Each row is one of 7 films with (110) faces, with its ionisation energy, band gap and electron affinity as calculated with HSE03 in the unnamed plane-wave code. Before any of these calculations, the crystal structures had been relaxed with PBEsol, which is another method.

```
crystal         crystal structure                    film  ionisation energy (eV)  band gap (eV)  electron affinity (eV)
MgZn2CuO4(110)                  –  8 Å, Mg at the surface                   5.750           2.78                   2.974
Y2Si2O7(110)                 C2/m                   5.4 Å                   7.068           5.05                   2.019
Zn2CuPbO4(110)                  –  8 Å, Pb at the surface                   5.592           1.55                   4.038
TiO2(110)                P4_2/mnm                   9.7 Å                   8.362           2.64                   5.719
AlInP2(110)                Pmc2_1                  10.4 Å                   5.799           2.10                   3.703
Zn2CuGeO4(110)                  –  8 Å, Ge at the surface                   6.084           2.34                   3.747
InCuSe2(110)                I-42d                  10.2 Å                   5.524           1.27                   4.254
```

Of all the crystals here, TiO2(110) gives the highest ionisation energy, 8.362 eV, and InCuSe2(110) the lowest ionisation energy, 5.524 eV. Broadly, crystals with a larger band gap also have a higher ionisation energy, though not every pair follows this.

Not every pair fits. With 2.78 eV, MgZn2CuO4(110) has a larger band gap than Zn2CuGeO4(110) (2.34 eV), and still its ionisation energy of 5.750 eV is lower than that of Zn2CuGeO4(110), 6.084 eV. On average, the 4 crystals that contain copper come to an ionisation energy of 5.737 eV, while the remaining crystals average 7.076 eV.